### How crystals that contain niobium compare in Young's modulus, volume per atom, transverse speed of sound and product of resistivity and mean free path

What follows are the calculated Young's modulus, volume per atom, transverse speed of sound and product of resistivity and mean free path of 14 crystals that contain niobium. The method was PBEsol, and the program was the unnamed code.

```
crystal   structure  Young's modulus (GPa)  volume per atom (Å³)  transverse speed of sound (km/s)  resistivity × mean free path (×10⁻¹⁶ Ω m²)
NbAlC2         R-3m                  353.0                10.338                              4.91                                        15.7
TaNbCN         Pmm2                  489.3                10.946                              4.15                                        10.0
NbC       NiAs type                  376.7                10.987                              4.27                                         9.3
Hf2NbCN2       P3m1                  452.3                11.354                              3.92                                         9.0
NbRu3Si2     P4/mmm                  268.0                13.315                              3.27                                         9.2
NbMoSi4      P4/mmm                  379.8                13.845                              5.16                                        21.9
Nb2NiSi2       Immm                  333.2                13.972                              4.33                                        26.4
NbAl2Ru3      P-3m1                  297.9                13.977                              3.60                                        15.5
NbGaRhRu       P4mm                  210.0                14.436                              2.72                                        10.6
NbIr         P4/mmm                  310.6                15.569                              2.79                                         5.7
TiNbMo2     Heusler                  131.2                15.785                              2.32                                         5.2
NbWMo2         Cmmm                  306.6                15.890                              3.10                                         8.4
TaNbMo2        Cmmm                  217.6                16.321                              2.61                                         6.9
ZrNbMo2     Heusler                  127.3                17.043                              2.23                                         5.2
```

There is a clear tendency here. The volume per atom is usually smaller when the transverse speed of sound is higher. NbMoSi4 and TaNbCN go against this tendency. NbMoSi4 has the higher transverse speed of sound, 5.16 km/s against 4.15 km/s. Yet its volume per atom is larger, 13.845 Å³ against 10.946 Å³. The volume per atom is largest for ZrNbMo2 (17.043 Å³) and smallest for NbAlC2 (10.338 Å³).